# Crystals of space group F-43m that contain oxygen and their calculated minimum direct gaps

For 7 crystals of space group F-43m that contain oxygen, the minimum direct gaps listed in the table are results of calculations carried out with VASP at the revTPSS level. All crystals were first relaxed at the PBE level, and these structures were then used throughout. Unlike the other entries, the mean atomic mass is taken from the formula rather than from the calculations.

| crystal | minimum direct gap (eV) | mean atomic mass (u) |
|---|---|---|
| Al4CdSnO8 | 1.6 | 33.4 |
| NaLaMgMoO6 | 2.0 | 37.8 |
| KLaMgMoO6 | 2.0 | 39.4 |
| RbLaMgMoO6 | 2.1 | 44.1 |
| K2ZrZnO4 | 2.3 | 37.3 |
| BaSrHfTiO6 | 2.5 | 54.7 |
| ZnAl4CdO8 | 3.1 | 29.6 |

Within this table, the minimum direct gap and the mean atomic mass show no clear relation to each other.